For 12 crystals of space group P-6m2 that contain chlorine, density of states near the Fermi level and lattice parameter a were computed using PBE+D3(BJ) in GPAW, and the results are collected below.

| crystal | DOS within 0.2 eV of the Fermi level (states/eV per atom) | a (Å) |
|---|---|---|
| VSbP2Cl2 | 0.519 | 3.54 |
| ScNbP2Cl2 | 0.576 | 3.11 |
| ScNbSb2Cl2 | 0.757 | 3.22 |
| NbFeAs2Cl2 | 0.569 | 3.09 |
| ScNbAs2Cl2 | 0.642 | 3.14 |
| TaSbP2Cl2 | 0.606 | 3.68 |
| TaBi2SbCl2 | 0.447 | 3.34 |
| VInP2Cl2 | 0.743 | 3.62 |
| CrWAs2Cl2 | 0.730 | 2.97 |
| SbAsP2Cl2 | 0.558 | 3.83 |
| RuWAs2Cl2 | 0.481 | 3.04 |
| BiSbAs2Cl2 | 0.521 | 3.36 |

Within this set, the lattice parameter a cannot be read off from the density of states near the Fermi level.